Listed here are 14 crystals that contain molybdenum together with their mean nearest-neighbour distance, electron–phonon coupling constant and electron mean free path at 300 K, as calculated in the unnamed plane-wave code at the PBEsol level.

```
crystal  structure  mean nearest-neighbour distance (Å)  electron–phonon coupling λ  electron mean free path at 300 K (nm)
MoB2      I4_1/amd                                 1.97                        1.20                                      3
TiMoSi        Fmmm                                 2.53                        0.50                                      3
TiMo        P2_1/m                                 2.63                        0.67                                      3
Rh5Mo        P-62m                                 2.66                        0.36                                      6
VW2MoC4       Pmm2                                 2.16                        0.39                                      7
TiCo6Mo      P-6m2                                 2.44                        0.22                                      8
TiMoSi4     P4/mmm                                 2.61                        0.39                                      9
VMoC          P3m1                                 2.04                        0.29                                      9
Mo2AsP       P-6m2                                 2.46                        0.27                                      9
AlMo          Cmmm                                 2.68                        0.40                                      9
ZrMoC2       P-6m2                                 2.20                        0.31                                     11
NbMo3        Fm-3m                                 2.74                        0.34                                     14
MoC        WC type                                 2.18                        0.17                                     23
MoSiGe        I4mm                                 2.61                        0.09                                     31
```

Of the crystals listed, NbMo3 has the largest mean nearest-neighbour distance (2.74 Å) and MoB2 the smallest (1.97 Å). The mean nearest-neighbour distance shows no obvious dependence on the electron mean free path at 300 K across the table.